Below are 11 crystals of space group R3m. For each one, the table gives volume per atom and density. The values come from PBE calculations in VASP.

```
crystal	volume per atom (Å³)	density (g/cm³)
WH3Cl4	24.5	2.8
GeSnP6	20.1	3.9
BeSiSb2	25.0	4.7
SrTiO3	12.3	4.9
In2S	28.4	5.1
ZrNb2N3	13.3	6.7
Zn2SnN2	13.7	6.8
TlSe2	26.3	7.6
Tl2H	24.0	9.4
Ta3Si3N	14.2	10.7
PtGe	16.7	13.3
```

The density ranges from 2.8 g/cm³ for WH3Cl4 to 13.3 g/cm³ for PtGe. Sorting by volume per atom gives no clear order in density. The two look unrelated in this set. Rule: density = mean atomic mass / volume per atom. Take the mass in u and the volume in Å³. The factor 1.6605 then gives g/cm³.